Table: ionisation energy, band gap and electron affinity for films with (001) faces

For 13 films with (001) faces we calculated the ionisation energy, band gap and electron affinity with PBE in GPAW 26.7.0, and the results are in the table below. Before these calculations, all structures were relaxed with r2SCAN.

| crystal | crystal structure | film | ionisation energy (eV) | band gap (eV) | electron affinity (eV) |
|---|---|---|---|---|---|
| MgF2(001) | Pa-3 | 7.4 Å | 8.1 | 5.643 | 2.45 |
| ZrGeO4(001) | I4_1/a | 10.5 Å | 7.5 | 3.877 | 3.57 |
| NaH(001) | rock salt | 21.5 Å | 4.2 | 3.349 | 0.83 |
| SiGeO4(001) | C2 | 19.0 Å | 8.1 | 3.171 | 4.88 |
| YVO4(001) | I4_1/a | 11.1 Å | 7.2 | 2.616 | 4.60 |
| ZnS(001) | P4_2/mnm | 11.4 Å | 6.1 | 2.457 | 3.61 |
| CsI3(001) | Pnma | 10.1 Å | 5.9 | 1.924 | 3.98 |
| TaNO(001) | P2_1/c | 7.7 Å | 6.9 | 1.858 | 5.02 |
| InCl(001) | Cmcm | 13.4 Å | 5.0 | 1.759 | 3.25 |
| InAs(001) | Pa-3 | 3.7 Å | 5.3 | 1.721 | 3.59 |
| Ag4WO4(001) | I4/mmm | 9.7 Å | 5.2 | 1.413 | 3.82 |
| AuTeI(001) | P2_1/c | 14.3 Å | 5.6 | 0.843 | 4.77 |
| SnSe(001) | rock salt | 12.0 Å | 4.1 | 0.703 | 3.44 |

- Averaged over the 5 crystals that contain oxygen, the ionisation energy is 7.0 eV. For the rest it is 5.5 eV.
- There is a rough trend that the band gap is larger where the ionisation energy is higher.
- TaNO(001) and NaH(001) go the other way. Although the ionisation energy of TaNO(001) (6.9 eV) is higher than that of NaH(001) (4.2 eV), the band gap of TaNO(001) (1.858 eV) is smaller than that of NaH(001) (3.349 eV).